Below are the Debye temperature, minimum optical phonon frequency, longitudinal speed of sound and elastic constant C13 of 7 crystals of four elements, all computed with PET-OMAD-S using UPET 0.3.1.

| crystal | structure | elastic Debye temperature (K) | min. optical phonon at Γ (cm⁻¹) | longitudinal speed of sound (km/s) | C13 (GPa) |
|---|---|---|---|---|---|
| AlGa3InAs5 | R3m | 292.98 | 36 | 4.6 | 33 |
| Zr2MoC2N | P3m1 | 645.39 | 128 | 7.7 | 175 |
| Ga3In4As2P5 | R3m | 303.76 | 31 | 4.8 | 36 |
| ScAlGa4N6 | P3m1 | 574.95 | 60 | 7.4 | 98 |
| AlGaIn2N4 | P-42m | 497.94 | 129 | 6.5 | 126 |
| Al2In2SbAs3 | R3m | 265.15 | 36 | 4.3 | 29 |
| Zn3Cd3TeS5 | P3m1 | 233.91 | 20 | 4.2 | 42 |

Where the elastic constant C13 is higher, the Debye temperature is usually higher too. One exception is Zn3Cd3TeS5 compared with AlGa3InAs5: a higher elastic constant C13 (42 GPa against 33 GPa), but a lower Debye temperature (233.91 K against 292.98 K). Mean elastic constant C13: 133 GPa for the 3 crystals that contain nitrogen, 35 GPa for the others.